The following table contains minimum optical phonon frequency and transverse speed of sound for 11 crystals of four elements. The values were calculated with Quantum ESPRESSO at the PBEsol level.

| crystal | structure | min. optical phonon at Γ (cm⁻¹) | transverse speed of sound (km/s) |
|---|---|---|---|
| InCdSbS | R3m | 34.3 | 1.8 |
| MgZnCd2Se4 | Amm2 | 34.7 | 1.9 |
| AlCdSbSe | R3m | 41.0 | 2.1 |
| Ba2MgWS6 | Fm-3m | −88.0 | 2.3 |
| AlGaSbAs | R3m | 50.4 | 2.6 |
| Al2GaSb2As | Imm2 | 61.5 | 2.7 |
| ZnAlAsSe | R3m | 60.2 | 2.8 |
| MgCu2SiS4 | I-42m | 82.0 | 2.9 |
| Al4CoPtRu2 | P4/mmm | 84.8 | 3.5 |
| K2SrNb2O7 | I4/mmm | −33.6 | 3.5 |
| BaSrZr2O6 | Fm-3m | −145.8 | 4.1 |

Among the crystals listed, BaSrZr2O6 has the highest transverse speed of sound, at 4.1 km/s, and InCdSbS the lowest, at 1.8 km/s. No clear relation between the minimum optical phonon frequency and the transverse speed of sound is apparent in this table. For the 3 crystals that contain cadmium, the transverse speed of sound averages 1.9 km/s, whereas the remaining crystals average 3.0 km/s.

Negative numbers in the phonon frequency table are to be understood as imaginary frequencies, which mark the structure as unstable in this form.